Listed below are the maximum atomic spin moment and gap between filled and empty levels of 12 phosphorus-doped crystals that contain sulfur. The values were calculated with VASP at the HSE06 level. Structural relaxation was performed separately, using r2SCAN, before the properties were computed.

\begin{tabular}{lrrrr}
\hline
crystal & crystal structure & defect & max. spin moment of an atom (μB) & gap between filled and empty levels (eV) \\
\hline
ZnS & wurtzite & P-doped, cell of 36 atoms & 0.22 & 0.349 \\
HfSn3S8 & R-3m & P-doped, cell of 48 atoms & 0.31 & 1.107 \\
Sn3Se5S & – & P-doped, sheet, cell of 27 atoms & 0.20 & 0.278 \\
KYS2 & R-3m & P-doped, cell of 52 atoms & 0.31 & 1.088 \\
Mg3SeS2 & P3m1 & P-doped, cell of 24 atoms & 0.33 & 0.000 \\
Mg2ZnCdS4 & R3m & P-doped, cell of 32 atoms & 0.33 & 0.000 \\
CsLaS2 & R-3m & P-doped, cell of 28 atoms & 0.32 & 1.168 \\
Ga2Ag2TeS3 & C2 & P-doped, cell of 32 atoms & 0.21 & 0.000 \\
CdHgS2 & R3m & P-doped, cell of 28 atoms & 0.12 & 0.160 \\
TiSn3S8 & R-3m & P-doped, cell of 24 atoms & 0.34 & 1.057 \\
LaGaS2O & Pbcm & P-doped, cell of 40 atoms & 0.28 & 1.028 \\
SrS2 & I4/mcm & P-doped, cell of 24 atoms & 0.28 & 0.633 \\
\hline
\end{tabular}

The maximum atomic spin moments are not ordered in any evident manner by the gaps between filled and empty levels.